**A table of mean nearest-neighbour distance, bulk modulus, minimum optical phonon frequency and formation energy for crystals of space group I-4m2**

We used VASP with LDA to calculate the mean nearest-neighbour distance, bulk modulus, minimum optical phonon frequency and formation energy of 9 crystals of space group I-4m2, and the table summarizes what came out.

```
crystal     mean nearest-neighbour distance (Å)  bulk modulus (GPa)  min. optical phonon at Γ (cm⁻¹)  formation energy (eV/atom)
In5SbAs2P2                               2.5929               60.39                             33.4                      -0.160
Hg3SeS2                                  2.5484               63.58                             20.8                      -0.223
GaIn2P3                                  2.4409               76.23                             62.9                      -0.262
GaIn2Sb3                                 2.7201               49.00                             39.2                      -0.085
GaIn2As3                                 2.5319               63.67                             50.5                      -0.224
Al5SbAs2P2                               2.4267               75.69                             59.6                      -0.420
TiWO4                                    1.9413              208.60                            187.8                      -2.805
In3As2P                                  2.5753               63.27                             51.5                      -0.203
Ga2InSb3                                 2.6615               52.17                             41.9                      -0.093
```

The highest minimum optical phonon frequency in the table belongs to TiWO4, at 187.8 cm⁻¹, while Hg3SeS2 has the lowest, at 20.8 cm⁻¹. As a rule, though not in every case, the crystals with a higher bulk modulus are also those with a higher minimum optical phonon frequency.

A counterexample is Hg3SeS2, whose bulk modulus (63.58 GPa) is higher than that of Ga2InSb3 (52.17 GPa) but whose minimum optical phonon frequency (20.8 cm⁻¹) is lower than the value for Ga2InSb3 (41.9 cm⁻¹). The minimum optical phonon frequency drops steadily along GaIn2P3 62.9 cm⁻¹, GaIn2As3 50.5 cm⁻¹, GaIn2Sb3 39.2 cm⁻¹, as one element is replaced by the next heavier member of its group. Averaged over the 6 crystals that contain indium, the minimum optical phonon frequency is 46.6 cm⁻¹, whereas the remaining crystals average 89.4 cm⁻¹.